**Net spin moment per atom and volume per atom of crystals that contain oxygen**

Calculated with PBE+U in VASP 6.6.1, the net spin moment per atom and volume per atom of 12 crystals that contain oxygen are summarized in the following table. From the formula alone, the mean atomic mass is fixed, so it is not a computed result.

| crystal | structure | net moment per atom (μB) | mean atomic mass (u) | volume per atom (Å³) |
|---|---|---|---|---|
| Na2V2MnO7 | P-42_1m | 0.42 | 26.23 | 15.98 |
| KMnSiO4 | P1 | 0.57 | 26.59 | 15.54 |
| Ga2FeP3O12 | C2 | 0.28 | 26.68 | 14.01 |
| NiCuSi2O6 | C2/c | 0.30 | 27.44 | 11.08 |
| MgNi2O4 | I4_1/amd | 0.29 | 29.38 | 10.26 |
| Na2CoSe2O8 | C2/c | 0.00 | 30.07 | 14.17 |
| Sr2Ti4Fe2O13 | C2/m | 0.00 | 32.69 | 12.79 |
| Mn7SnO12 | R-3 | 1.35 | 34.76 | 10.73 |
| FeCuAsO4 | Pnma | 0.00 | 36.90 | 12.48 |
| BaCr2As2O8 | P1 | 0.61 | 39.94 | 16.58 |
| Rb2Fe2Ge2O7 | Cm | 0.61 | 41.53 | 13.67 |
| V4SnPb5O15 | Cm | 0.00 | 63.94 | 14.78 |

Within this set, the net spin moment per atom shows no evident dependence on the volume per atom. A mean net spin moment per atom of 0.78 μB is found for the 3 crystals that contain manganese, and one of 0.23 μB for all others.